Calculated elastic constant C13 and Poisson's ratio of crystals that contain tin

Using SIESTA at the vdW-DF-cx level, we obtain the elastic constant C13 and Poisson's ratio of 14 crystals that contain tin, listed in the table. Unlike the other columns, the mean atomic mass results from the formula alone.

```
crystal    structure  C13 (GPa)  mean atomic mass (u)  Poisson's ratio
GeSnPb2        P-4m2       30.9                   151            0.325
SnTe2           R-3m       35.2                   125            0.408
Sn2PbSe2S       P3m1       43.9                   106            0.266
SnSe2      CdI2 type       23.7                    92            0.288
SnSe2           R-3m       15.6                    92            0.266
CdSn2Se2S       P3m1       49.3                    90            0.311
Sn2SeS          R-3m       41.9                    87            0.259
Li2SnPb       P4/mmm       27.8                    85            0.315
HfSnC2         P-4m2      107.5                    80            0.345
ZnAg2SnS4      I-42m       58.2                    66            0.382
SnS2            R-3m       14.3                    61            0.230
GeSnO2          P4mm       12.9                    56            0.276
KLaSn2O6      P4/mmm       83.0                    51            0.261
Si3Sn          P-4m2       48.0                    51            0.242
```

We find no clear connection between the Poisson's ratio and the elastic constant C13 here. The Poisson's ratio barely separates SnSe2 (R-3m) (0.266) from KLaSn2O6 (0.261), while the elastic constant C13 does: 15.6 GPa against 83.0 GPa.